**Calculated electron affinity and ionisation energy for single layers that contain selenium**

This entry collects electron affinity and ionisation energy of 7 single layers that contain selenium. We calculated everything with HSE06, using VASP. Structures come from an earlier relaxation with PBE.

| crystal | electron affinity (eV) | ionisation energy (eV) |
|---|---|---|
| Bi4Te3Se3 | 4.73 | 6.064 |
| GaInSe2 | 4.11 | 6.388 |
| PtSnSe3S | 4.55 | 6.096 |
| Bi2Sb2TeSe5 | 4.98 | 6.058 |
| Bi2TeSe2 | 4.81 | 6.411 |
| Zr2TeSeS2 | 4.78 | 5.309 |
| Sb2TeSe2 | 4.71 | 5.896 |

Knowing the electron affinity here doesn't tell you much about the ionisation energy. Of all crystals in the table, Bi2Sb2TeSe5 has the largest electron affinity (4.98 eV) and GaInSe2 the smallest electron affinity (4.11 eV).